This table gives calculated values of the density of states near the Fermi level and maximum atomic spin moment for 9 sheets that contain sulfur, obtained with LDA in CP2K 2026.2. The structures were not relaxed with the method used here but were obtained earlier with PBE+D3(BJ).

| crystal | form | DOS within 0.2 eV of the Fermi level (states/eV per atom) | max. spin moment of an atom (μB) |
|---|---|---|---|
| CoSO | single layer | 1.3 | 0.000 |
| NiPS3 | 2 layers | 0.6 | 0.000 |
| VS2 | single layer | 0.6 | 0.794 |
| VCrS4 | 2 layers | 0.6 | 0.000 |
| V2AsPS6 | single layer | 0.5 | 2.107 |
| VSnSeS3 | 2 layers | 0.5 | 0.947 |
| VSn2Se3S3 | 2 layers | 0.4 | 0.000 |
| VSn2S6 | 2 layers | 0.3 | 1.123 |
| MnGa2S4 | single layer | 0.3 | 4.225 |

As a rule, a larger maximum atomic spin moment goes with a lower density of states near the Fermi level, though not in every case. VS2 and VSn2Se3S3 run against this tendency. Although the maximum atomic spin moment of VS2 is larger, 0.794 μB as against 0.000 μB, its density of states near the Fermi level (0.6 states/eV per atom) is higher than that of VSn2Se3S3 (0.4 states/eV per atom).